Crystals of space group Imm2 compared by bulk modulus and shear modulus

Calculations with PET-MAD-S 1.6 in UPET supplied the bulk modulus and shear modulus shown for the 9 crystals of space group Imm2 in this table.

\begin{tabular}{lrr}
\hline
crystal & bulk modulus (GPa) & shear modulus (GPa) \\
\hline
Al3B2As3P2 & 91.2 & 61.98 \\
ScZr3Si4 & 122.4 & 79.61 \\
Zn4CdTe4S & 48.5 & 22.97 \\
TaNb2CN2 & 282.7 & 126.21 \\
B3PN2 & 254.7 & 231.33 \\
Al2In3P5 & 69.7 & 36.33 \\
TiMo3N2 & 253.5 & 109.70 \\
Al2Ga2InN5 & 184.1 & 102.27 \\
Mg2Zn3Te4Se & 43.5 & 19.96 \\
\hline
\end{tabular}

Of the crystals in the table, B3PN2 has the highest shear modulus, at 231.33 GPa, and Mg2Zn3Te4Se has the lowest, at 19.96 GPa. The bulk modulus and the shear modulus move largely in step, and a higher shear modulus is found mostly among the crystals whose bulk modulus is higher. Compare TaNb2CN2 with B3PN2. The former has the higher bulk modulus, 282.7 GPa against 254.7 GPa, but its shear modulus is lower, 126.21 GPa against 231.33 GPa.